**Density, lattice parameter c and formation energy of crystals of space group P-31m that contain tin**

The table lists the density, lattice parameter c and formation energy of 9 crystals of space group P-31m that contain tin, calculated with PBEsol in VASP.

| crystal | density (g/cm³) | c (Å) | formation energy (eV/atom) |
|---|---|---|---|
| CuAuSn2 | 10.1 | 5.24 | -0.1401 |
| NiAuSn2 | 10.5 | 5.24 | -0.2151 |
| AuPdSn2 | 10.7 | 5.59 | -0.3815 |
| Zr10AlSnPb6 | 9.6 | 5.92 | -0.4400 |
| Zr10AlGaSn6 | 7.6 | 5.83 | -0.7108 |
| CdSn2Cl6 | 3.8 | 5.98 | -1.0106 |
| La10Sn6ICl | 6.9 | 6.87 | -1.0108 |
| SnSb2O6 | 5.9 | 5.22 | -1.4713 |
| ThSn2O6 | 7.5 | 5.00 | -2.4405 |

There is a tendency for the density to be higher in crystals whose formation energy is higher. CdSn2Cl6 has a higher formation energy than ThSn2O6 (-1.0106 eV/atom against -2.4405 eV/atom), but its density is lower (3.8 g/cm³ against 7.5 g/cm³). CuAuSn2 and AuPdSn2 also deviate from the trend: CuAuSn2 has the higher formation energy (-0.1401 eV/atom against -0.3815 eV/atom), but its density is lower (10.1 g/cm³ against 10.7 g/cm³).